Using SIESTA at the PBEsol level, we calculated the lattice parameter b, lattice parameter c and formation energy of 8 crystals of space group P2/c. The table summarizes the results.

| crystal | b (Å) | c (Å) | formation energy (eV/atom) |
|---|---|---|---|
| MgWSe4 | 7.6384 | 6.31 | -0.4182 |
| ZrSnO4 | 5.6859 | 6.07 | -2.5200 |
| MgWS4 | 7.1835 | 5.96 | -0.7391 |
| LaTaO4 | 5.6541 | 5.46 | -3.4815 |
| HfWO4 | 5.7066 | 5.01 | -2.7034 |
| MgWO4 | 5.7009 | 4.94 | -2.5631 |
| ZnWO4 | 5.7113 | 4.92 | -2.0739 |
| WMoO4 | 5.6839 | 4.72 | -2.0805 |

MgWSe4 has the highest formation energy in the table at -0.4182 eV/atom, while LaTaO4 has the lowest at -3.4815 eV/atom. In most cases, the lattice parameter b is larger where the formation energy is higher.

WMoO4 departs from this trend: its formation energy of -2.0805 eV/atom exceeds the -2.7034 eV/atom of HfWO4, yet its lattice parameter b of 5.6839 Å is smaller than the 5.7066 Å of HfWO4. The formation energy grows steadily as one element descends its group: MgWO4 -2.5631 eV/atom, MgWS4 -0.7391 eV/atom, MgWSe4 -0.4182 eV/atom.